# Computed minimum optical phonon frequency and mean nearest-neighbour distance for crystals of space group I422

I computed the minimum optical phonon frequency and mean nearest-neighbour distance for 11 crystals of space group I422 with SevenNet-0, using SevenNet 0.13.0, and collect the results in the following table.

```
crystal     min. optical phonon at Γ (cm⁻¹)  mean nearest-neighbour distance (Å)
In4NiAg                                29.6                               2.8489
SrCaCo8Sn4                             46.9                               2.5546
YGa3Te4                               −48.7                               2.8992
Al4CuIr                                80.6                               2.5825
HgPtPb4                               −30.4                               3.0740
CoHgPb4                               −39.0                               3.0212
MnAl4Cu                                82.0                               2.5036
NiHgPb4                               −41.1                               3.0216
SrCaPd8Sn4                             43.6                               2.7945
YAl3Te4                               −79.4                               2.8648
YIn3Te4                               −46.9                               3.1083
```

Among these crystals, the mean nearest-neighbour distance of YIn3Te4 is largest, at 3.1083 Å, while that of MnAl4Cu is smallest, at 2.5036 Å. The minimum optical phonon frequency and the mean nearest-neighbour distance tend to move in opposite directions: where the minimum optical phonon frequency is higher, the mean nearest-neighbour distance is mostly smaller. Not every pair follows this. For HgPtPb4 the minimum optical phonon frequency is −30.4 cm⁻¹ and for YAl3Te4 it is −79.4 cm⁻¹, so HgPtPb4 has the higher minimum optical phonon frequency, yet the mean nearest-neighbour distance of HgPtPb4, 3.0740 Å, is larger than that of YAl3Te4, 2.8648 Å. I find a steady rise in the mean nearest-neighbour distance as one element is replaced by the next heavier one in its group: YAl3Te4 2.8648 Å, YGa3Te4 2.8992 Å, YIn3Te4 3.1083 Å. A negative entry in this phonon table stands for an imaginary frequency, so I conclude that the structure is not stable in this form.